Computed data for point defects in crystals that contain molybdenum: outward shift of the neighbours, maximum shift of a host atom and defect formation energy

All values in the table were calculated with rev-vdW-DF2 in VASP and give the outward shift of the neighbours, maximum shift of a host atom and defect formation energy of 9 point defects in crystals that contain molybdenum.

\begin{tabular}{lrrrrr}
\hline
crystal & crystal structure & defect & mean outward shift of neighbours (Å) & max. shift of a host atom (Å) & defect formation energy (eV) \\
\hline
TaReMo2S8 & Pmm2 & Ta-on-Mo antisite (site 2 of 2), cell of 24 atoms & 0.02 & 0.029 & -0.437 \\
W3MoTe4Se4 & P3m1 & Te vacancy (site 4 of 4), cell of 35 atoms & -0.02 & 0.029 & 2.432 \\
WMoTe3Se & P3m1 & Se vacancy, cell of 23 atoms & -0.03 & 0.035 & 3.450 \\
ReWMo2S8 & Pmm2 & S vacancy (next to 1 Mo and 2 W), cell of 23 atoms & -0.03 & 0.048 & 3.306 \\
WMoTe2Se2 & P-6m2 & Mo vacancy, −0.75\% biaxial strain in the (0001) plane, cell of 23 atoms & -0.04 & 0.038 & 5.016 \\
NbMoSe4 & P-6m2 & Mo-on-Nb antisite, cell of 24 atoms & -0.04 & 0.062 & 0.524 \\
WMoSeS3 & R3m & Se vacancy, cell of 23 atoms & -0.08 & 0.086 & 2.621 \\
WMoTe3S & P-3m1 & W vacancy, cell of 35 atoms & -0.09 & 0.103 & 2.562 \\
MoTe2 & P6\_3/mmc & Mo-on-Te antisite, +2\% biaxial strain in the (0001) plane, cell of 24 atoms & -0.14 & 0.143 & 4.962 \\
\hline
\end{tabular}

In general, the outward shift of the neighbours is smaller for crystals whose maximum shift of a host atom is larger. The S vacancy in ReWMo2S8 runs against this tendency: its maximum shift of a host atom is larger than that of the Mo vacancy in WMoTe2Se2 (0.048 Å vs. 0.038 Å), but its outward shift of the neighbours is larger (-0.03 Å vs. -0.04 Å). Of all entries, the Ta-on-Mo antisite in TaReMo2S8 has the largest outward shift of the neighbours and the Mo-on-Te antisite in MoTe2 the smallest outward shift of the neighbours, with 0.02 Å and -0.14 Å. Energies are reported for neutral defects, taking the pure elements as the source and sink of atoms.